Calculated change in volume per atom, distance to the site's neighbours and gap between filled and empty levels of point defects in crystals that contain oxygen

Calculations with PBEsol in the unnamed code provide the change in volume per atom, distance to the site's neighbours and gap between filled and empty levels of the 9 point defects in crystals that contain oxygen gathered in the table below.

\begin{tabular}{lrrrrr}
\hline
crystal & crystal structure & defect & change in volume (\%) & mean distance to neighbours (Å) & gap between filled and empty levels (eV) \\
\hline
HfO2 & P4\_2/nmc & Re-doped, cell of 48 atoms & -1.1 & 1.9983 & 0.00 \\
GeNi2O4 & spinel & Bi-doped, cell of 28 atoms & 6.6 & 2.2976 & 0.00 \\
AlGa2InO6 & Cm & Si-doped, cell of 30 atoms & 0.3 & 1.6654 & 0.00 \\
AlAgO2 & Pna2\_1 & S-doped, cell of 32 atoms & 3.6 & 2.2532 & 0.38 \\
BaGeB2O6 & R-3 & P-doped, cell of 40 atoms & 3.5 & 1.8897 & 1.02 \\
MgWO4 & P2/c & Se-doped, cell of 24 atoms & 11.4 & 2.3005 & 1.89 \\
HfSnO4 & P-42\_1m & Ge-doped, cell of 24 atoms & -3.1 & 1.9425 & 2.06 \\
Nb2O5 & C2/c & 8.33\% V & -1.2 & 1.9229 & 2.23 \\
GeO2 & P3\_121 & Te-doped, cell of 27 atoms & 5.3 & 1.9727 & 2.96 \\
\hline
\end{tabular}

Of the crystals listed, Se-doped MgWO4 has the largest distance to the site's neighbours, 2.3005 Å, and Si-doped AlGa2InO6 the smallest, at 1.6654 Å. The distance to the site's neighbours broadly follows the change in volume per atom, so that crystals whose change in volume per atom is larger tend to have a distance to the site's neighbours that is larger too. Compare Si-doped AlGa2InO6 and Ge-doped HfSnO4. Although the change in volume per atom of Si-doped AlGa2InO6 is larger (0.3 % against −3.1 %), its distance to the site's neighbours (1.6654 Å) is smaller than the 1.9425 Å of Ge-doped HfSnO4.